Crystals that contain zirconium: calculated formation energy, minimum optical phonon frequency and maximum zone-centre phonon frequency without LO shift

Listed below are the formation energy, minimum optical phonon frequency and maximum zone-centre phonon frequency without LO shift of 16 crystals that contain zirconium. All values were calculated at the MACE-MPA-0 level, with MACE used throughout.

| crystal | formation energy (eV/atom) | min. optical phonon at Γ (cm⁻¹) | max. phonon at Γ, no LO shift (cm⁻¹) |
|---|---|---|---|
| Zr2Co3Ni (R-3m) | -0.3415 | 97.04 | 293.50 |
| Zr2SiGe (Pmmm) | -0.5842 | 78.25 | 304.43 |
| Zr2HfGeS8 (P-4m2) | -0.9804 | -39.70 | 323.60 |
| YbZrSi2 (Amm2) | -0.6366 | 123.50 | 352.97 |
| ZrWN2 (P-3m1) | -0.6945 | 104.83 | 449.58 |
| Zr3C (R-3c) | -0.4052 | 83.53 | 458.33 |
| ZrCuN2 (R-3m) | -0.5257 | -88.41 | 490.90 |
| ZrTi3VN5 (I4mm) | -1.5770 | 103.11 | 550.55 |
| ZrHf2C2N (P3m1) | -1.3000 | 100.80 | 590.78 |
| Li8ZrSnO8 (Amm2) | -2.2379 | 110.53 | 676.48 |
| Ba4Zr3SnO12 (P4/mmm) | -3.1191 | 55.94 | 706.08 |
| Ca2ZrPbO6 (P4/mmm) | -2.4093 | -169.09 | 748.24 |
| ZrSiSn2O8 (C2/m) | -2.3871 | 72.15 | 757.49 |
| Zr2HfSiO8 (Cmmm) | -3.2548 | 55.87 | 779.16 |
| LaZrNO2 (Pmma) | -2.7074 | -229.38 | 878.70 |
| Mg2ZrTiO6 (I4/m) | -2.8331 | -272.82 | 885.44 |

A higher formation energy is, in most cases, accompanied by a lower maximum zone-centre phonon frequency without LO shift. Not every pair fits. For ZrCuN2 the formation energy is -0.5257 eV/atom and the maximum zone-centre phonon frequency without LO shift is 490.90 cm⁻¹. For Zr2HfGeS8 they are -0.9804 eV/atom and 323.60 cm⁻¹. The maximum zone-centre phonon frequency without LO shift of ZrCuN2 is higher, although its formation energy is higher. For Zr3C relative to Zr2SiGe, too, the tendency is not observed. With -0.4052 eV/atom against -0.5842 eV/atom, the formation energy of Zr3C is higher, whereas its maximum zone-centre phonon frequency without LO shift of 458.33 cm⁻¹ is higher than the value of 304.43 cm⁻¹ found for Zr2SiGe. A mean formation energy of -2.7070 eV/atom is obtained for the 7 crystals that contain oxygen, compared with -0.7828 eV/atom for the rest. Of all entries, Zr2Co3Ni has the highest formation energy and Zr2HfSiO8 the lowest, with -0.3415 eV/atom and -3.2548 eV/atom respectively. In the table, imaginary phonon frequencies are given as negative values. Where such values occur, the structure is not stable in this form.